# Computed mean nearest-neighbour distance, density and density of states near the Fermi level of selected crystals that contain antimony

Calculations with r2SCAN in VASP supplied the mean nearest-neighbour distance, density and density of states near the Fermi level shown below for 13 crystals that contain antimony. The column of mean atomic mass is fixed by the formula of each crystal and is not a computed result.

```
crystal	mean nearest-neighbour distance (Å)	mean atomic mass (u)	density (g/cm³)	DOS within 0.2 eV of the Fermi level (states/eV per atom)
MoSb (WC type)	2.729	108.86	9.148	0.4
V3BiSb (R-3m)	2.681	96.71	8.791	1.0
Li2PtSb (F-43m)	2.733	82.68	8.740	0.3
NbCoSb (half-Heusler)	2.571	91.20	8.685	1.3
InAu2Sb3 (Imm2)	2.710	145.67	8.627	0.4
HgSbSe2 (R-3m)	2.930	120.07	7.700	0.5
NiSb (P6_3/mmc)	2.497	90.23	7.213	0.7
Ti3Sb (P6_3/mmc)	2.879	66.34	6.246	1.3
AlInSb2N4 (P-4m2)	2.107	55.17	5.904	0.3
In2B2Sb3As (Pmm2)	2.423	86.43	5.847	0.1
Ga4SbPN2 (I-42m)	2.165	57.45	5.560	0.1
Cu2HgSbS4 (I-42m)	2.367	72.21	5.450	0.4
Al2B3Sb5 (R3m)	2.377	69.52	5.133	0.0
```

No crystal in the table exceeds the mean nearest-neighbour distance of HgSbSe2, which is 2.930 Å, and none falls below that of AlInSb2N4, which is 2.107 Å. On the whole, the mean nearest-neighbour distance is larger where the density is higher. One exception is V3BiSb: its density of 8.791 g/cm³ is higher than the 7.700 g/cm³ of HgSbSe2, but its mean nearest-neighbour distance, 2.681 Å, is smaller than that of HgSbSe2, 2.930 Å.